Each of the 10 point defects in crystals that contain molybdenum in this table has its distance to the site's neighbours and change in volume per atom given, calculated with rev-vdW-DF2 in VASP.

| crystal | crystal structure | defect | mean distance to neighbours (Å) | change in volume (%) |
|---|---|---|---|---|
| WMoS4 | Pmmn | 25% Al | 2.4087 | 0.947 |
| W2Mo2SeS7 | P3m1 | 4.76% P | 2.4188 | -0.634 |
| WMoSeS3 | Cm | Re-doped, cell of 24 atoms | 2.4291 | -0.192 |
| Mo4Se5S3 | P3m1 | 6.67% P | 2.4348 | -1.337 |
| TiMoS4 | P-6m2 | Sc-doped, cell of 24 atoms | 2.5207 | 2.137 |
| Mo2Se3S | P3m1 | 8.33% As | 2.5284 | -0.995 |
| WMo3Se8 | Pmm2 | Ta-doped, cell of 24 atoms | 2.5691 | 0.354 |
| TaMo3Se8 | P-6m2 | Te-doped, cell of 36 atoms | 2.7196 | 0.998 |
| Mo4Te6SeS | Pm | 16.7% Sb | 2.7542 | -2.038 |
| WMoSe2S2 | P3m1 | 12.5% Sb | 2.7934 | 1.204 |

The change in volume per atom ranges from -2.038 % for Mo4Te6SeS with 16.7% Sb up to 2.137 % for Sc-doped TiMoS4. No clear link between the change in volume per atom and the distance to the site's neighbours shows up in these rows.